For 8 point defects in crystals that contain aluminium, I calculated maximum atomic spin moment and maximum gap near the Fermi level with HSE06 in the unnamed code, and the table collects them. The crystal structures had been relaxed with PBE before these calculations.

```
crystal    crystal structure                                      defect  max. spin moment of an atom (μB)  max. gap near the Fermi level (eV)
Al3As2P                 Imm2                As vacancy, cell of 29 atoms                               0.1                                 0.9
GaAlP2                   R3m                Ga vacancy, cell of 27 atoms                               0.3                                 1.3
AlGaAsP           I2_12_12_1                  Ge-doped, cell of 32 atoms                               0.2                                 1.5
ScAlIn2N4              P-42m                                    6.25% Cd                               0.2                                 1.6
TaAlN2O                   Cc                Al vacancy, cell of 39 atoms                               0.6                                 1.8
Al2S3                     Cc                  Cl-doped, cell of 30 atoms                               0.2                                 1.9
ScAlO3                   R32                   P-doped, cell of 40 atoms                               0.3                                 2.0
Al2GaInO6                 Cm  Al vacancy (6-fold site), cell of 29 atoms                               0.7                                 2.2
```

By and large, the maximum gap near the Fermi level is larger for crystals whose maximum atomic spin moment is larger. An exception shows up with the Ga vacancy in GaAlP2, whose maximum atomic spin moment of 0.3 μB is larger than that of Cl-doped Al2S3 (0.2 μB). Its maximum gap near the Fermi level, 1.3 eV, is nonetheless smaller than the 1.9 eV of Cl-doped Al2S3. Of all entries, the Al vacancy in Al2GaInO6 shows the largest maximum gap near the Fermi level, 2.2 eV, and the As vacancy in Al3As2P the smallest, 0.9 eV.